## Crystals of space group P3m1 that contain nitrogen and their calculated minimum direct gaps

The table lists the minimum direct gaps of 13 crystals of space group P3m1 that contain nitrogen, as calculated with PBE0 in PySCF. Prior to these calculations, all structures were relaxed using PBE. The mean atomic mass given in the table is derived from the formula, not from the calculations.

| crystal | minimum direct gap (eV) | mean atomic mass (u) |
|---|---|---|
| ScInAsN | 1.34 | 62.18 |
| CdGePN | 1.79 | 57.51 |
| GaInN2 | 1.83 | 53.14 |
| ScInPN | 2.31 | 51.19 |
| ScInN2 | 2.95 | 46.95 |
| YGaN2 | 2.72 | 46.66 |
| InAlN2 | 2.61 | 42.45 |
| InBN2 | 2.58 | 38.41 |
| ScGaN2 | 3.88 | 35.67 |
| GaAlN2 | 4.67 | 31.18 |
| ScAlN2 | 5.23 | 24.99 |
| ScBN2 | 4.03 | 20.95 |
| AlBN2 | 7.20 | 16.45 |

The largest minimum direct gap in the table is found for AlBN2 (7.20 eV), the smallest for ScInAsN (1.34 eV). The minimum direct gap is mostly smaller where the mean atomic mass is higher. Against this trend, the minimum direct gap of ScInN2 (2.95 eV) is larger than that of InBN2 (2.58 eV), even though the mean atomic mass of ScInN2 (46.95 u) is higher than that of InBN2 (38.41 u). When the 4 crystals that contain aluminium are taken separately, their mean minimum direct gap is 4.93 eV, against 2.60 eV for all others.